With PBEsol in SIESTA, we calculate the mean nearest-neighbour distance and density of states near the Fermi level of 7 crystals of space group Immm and list them below.

```
crystal,mean nearest-neighbour distance (Å),DOS within 0.2 eV of the Fermi level (states/eV per atom)
NiCu2Rh2,2.4761,1.4
Co2NiCu2,2.4440,0.9
Na2CrO2,2.1109,0.6
Sr2CuO3,2.1289,0.1
Co2NiSi6,2.3026,0.2
Hf3CN2,2.2616,0.3
Pd3Pt2,2.7358,1.9
```

We find the highest density of states near the Fermi level for Pd3Pt2, at 1.9 states/eV per atom, and the lowest density of states near the Fermi level for Sr2CuO3, at 0.1 states/eV per atom. Crystals with a higher density of states near the Fermi level mostly have a larger mean nearest-neighbour distance as well. Na2CrO2 and Co2NiSi6 break the tendency. The density of states near the Fermi level is higher for Na2CrO2 (0.6 states/eV per atom, against 0.2 states/eV per atom), while the mean nearest-neighbour distance is smaller for Na2CrO2 (2.1109 Å, against 2.3026 Å).